So far, 8 crystals that contain titanium have been calculated with WC in SIESTA 5.4.2, and their net spin moment per atom, formation energy and density of states near the Fermi level are listed in the table.

| crystal | net moment per atom (μB) | formation energy (eV/atom) | DOS within 0.2 eV of the Fermi level (states/eV per atom) |
|---|---|---|---|
| TiMnPb2O6 (P4/mmm) | 0.30 | -2.03 | 0.162 |
| TiCrPb2O6 (P4/mmm) | 0.20 | -2.09 | 0.299 |
| La3TiO6 (P-62m) | 0.07 | -3.17 | 0.444 |
| TiVO4 (Cmmm) | 0.17 | -2.95 | 0.466 |
| Y3TiO6 (P-62m) | 0.07 | -3.30 | 0.477 |
| Sc3TiO6 (P-62m) | 0.05 | -3.30 | 0.478 |
| Ti2FeRuO6 (R3) | 0.40 | -2.32 | 0.534 |
| TiNbO4 (I-4m2) | 0.09 | -2.91 | 0.636 |

Ranked by net spin moment per atom, Ti2FeRuO6 stands at the top with 0.40 μB and Sc3TiO6 at the bottom with 0.05 μB. With some exceptions, the crystals whose net spin moment per atom is larger also show a higher formation energy. The trend does not hold for TiVO4 and TiNbO4. Although TiVO4 has the larger net spin moment per atom (0.17 μB against 0.09 μB), its formation energy is lower: -2.95 eV/atom against -2.91 eV/atom.

From calculations of this kind alone, it cannot be said whether every one of these crystals can be made. Some exist only on paper.